# Crystals of space group I-4m2: volume per atom, Drude plasma energy, elastic constant C33 and product of resistivity and mean free path

A table of 7 crystals of space group I-4m2 is given below, with the volume per atom, Drude plasma energy, elastic constant C33 and product of resistivity and mean free path of each. These quantities were computed with PBEsol, and the unnamed code was used for the calculations.

```
crystal    volume per atom (Å³)  Drude plasma energy (eV)  C33 (GPa)  resistivity × mean free path (×10⁻¹⁶ Ω m²)
Zr2Mo2CN                 14.081                       3.1        199                                       13.14
AlCuRu2                  12.998                       4.2        283                                        8.77
SrCuAgGe2                19.479                       5.7        134                                       13.62
CoCuRhMo                 12.497                       4.6        344                                        9.14
AlCuAg2                  14.811                       7.9        171                                        9.05
Cu2AgRu                  13.333                       2.9        225                                       13.58
SrZnCuGe2                18.680                       4.8        134                                       18.40
```

In general, the elastic constant C33 tends to be lower where the volume per atom is larger. This is a tendency, not a strict rule. Of all crystals in the table, SrCuAgGe2 has the largest volume per atom, 19.479 Å³, while CoCuRhMo has the smallest volume per atom, 12.497 Å³.